This table holds calculated Young's modulus, bulk modulus and minimum optical phonon frequency for 12 crystals that contain niobium. The calculations used PBEsol and were run in the unnamed code.

```
crystal     structure  Young's modulus (GPa)  bulk modulus (GPa)  min. optical phonon at Γ (cm⁻¹)
NbCoRu           Imma                  296.1               270.1                          -120.06
NbGaPb2O6        Amm2                  120.2               126.6                            41.27
Ta2Nb4C3        P-3m1                  267.2               245.5                            53.60
NbAsO4            P-1                   88.5                42.8                            68.52
Na2Nb4O11        C2/m                   61.2                56.6                            74.37
Nb2GaC       P6_3/mmc                  293.1               193.5                            82.69
TaNbSe8          P422                   91.7                55.4                            94.16
Ba3ZrNb2O9      P-3m1                  239.0               178.1                            94.67
HfNbSi           Ima2                  288.9               173.6                           121.40
TaNbSi           P3m1                  109.3               171.4                           138.49
TaNbAl6          C2/m                  260.6               136.4                           145.91
TiTa2NbN4        Pmm2                  536.8               329.6                           176.99
```

The minimum optical phonon frequency does not follow the Young's modulus in any clear way here. The mean minimum optical phonon frequency is 121.83 cm⁻¹ for the 5 crystals that contain tantalum and 51.84 cm⁻¹ for all other crystals in the table.

A note on the table: I print imaginary phonon frequencies with a minus sign. If any row contains one, the structure is not stable in this form. Calculations of this kind do not show whether all of these crystals can be made, and some of them exist only on paper.